## Crystals of three elements compared by band gaps

For 7 crystals of three elements, the band gaps below were computed with LDA using Quantum ESPRESSO 7.5. Before these calculations, the structures were relaxed using r2SCAN. Unlike the other columns, the mean atomic mass is fixed by the formula.

```json
[
  {"crystal": "Rb2Pd3Se4", "structure": "Fddd", "band gap (eV)": 0.8, "mean atomic mass (u)": 89.6},
  {"crystal": "VMoC", "structure": "P2/m", "band gap (eV)": 0.0, "mean atomic mass (u)": 53.0},
  {"crystal": "YPO4", "structure": "I4_1/amd", "band gap (eV)": 5.8, "mean atomic mass (u)": 30.6},
  {"crystal": "KClO3", "structure": "P2_1/m", "band gap (eV)": 5.4, "mean atomic mass (u)": 24.5},
  {"crystal": "TiTaCu", "structure": "P4/nmm", "band gap (eV)": 0.0, "mean atomic mass (u)": 97.5},
  {"crystal": "CsTlCl3", "structure": "Fm-3m", "band gap (eV)": 0.9, "mean atomic mass (u)": 88.7},
  {"crystal": "CaLiP", "structure": "P-62m", "band gap (eV)": 1.3, "mean atomic mass (u)": 26.0}
]
```

Broadly, band gap and mean atomic mass run opposite, so a larger band gap usually means a lower mean atomic mass. The trend fails for Rb2Pd3Se4 against VMoC. With the larger band gap (0.8 eV against 0.0 eV), Rb2Pd3Se4 has the higher mean atomic mass (89.6 u against 53.0 u).

Measured band gaps are usually larger than those from LDA.